We calculated the mean nearest-neighbour distance and maximum zone-centre phonon frequency without LO shift for 16 crystals with the zinc-blende structure with PET-MAD-S 1.6+D3(BJ) in UPET, and the results are listed below.

| crystal | mean nearest-neighbour distance (Å) | max. phonon at Γ, no LO shift (cm⁻¹) |
|---|---|---|
| BP | 1.958 | 813.85 |
| AlN | 1.886 | 669.49 |
| SnC | 2.180 | 551.03 |
| ScN | 2.100 | 504.95 |
| AlP | 2.360 | 441.20 |
| ZnO | 1.964 | 397.23 |
| AlAs | 2.448 | 359.25 |
| SiSn | 2.599 | 342.56 |
| ScP | 2.551 | 330.22 |
| AlSb | 2.664 | 310.54 |
| InP | 2.544 | 297.30 |
| ScAs | 2.614 | 256.34 |
| GaSb | 2.643 | 226.99 |
| InAs | 2.629 | 210.87 |
| InSb | 2.817 | 179.29 |
| CdTe | 2.820 | 138.38 |

The mean nearest-neighbour distance and the maximum zone-centre phonon frequency without LO shift tend to move in opposite directions: where the mean nearest-neighbour distance is larger, the maximum zone-centre phonon frequency without LO shift is mostly lower. The trend is not followed by SnC and ZnO. The mean nearest-neighbour distance of SnC is larger (2.180 Å, against 1.964 Å for ZnO), while the maximum zone-centre phonon frequency without LO shift of SnC, at 551.03 cm⁻¹, is higher than the 397.23 cm⁻¹ of ZnO. Look at the series ScN 2.100 Å, ScP 2.551 Å, ScAs 2.614 Å. Only one element is swapped, each time for the next one down its group, and the mean nearest-neighbour distance goes up every time.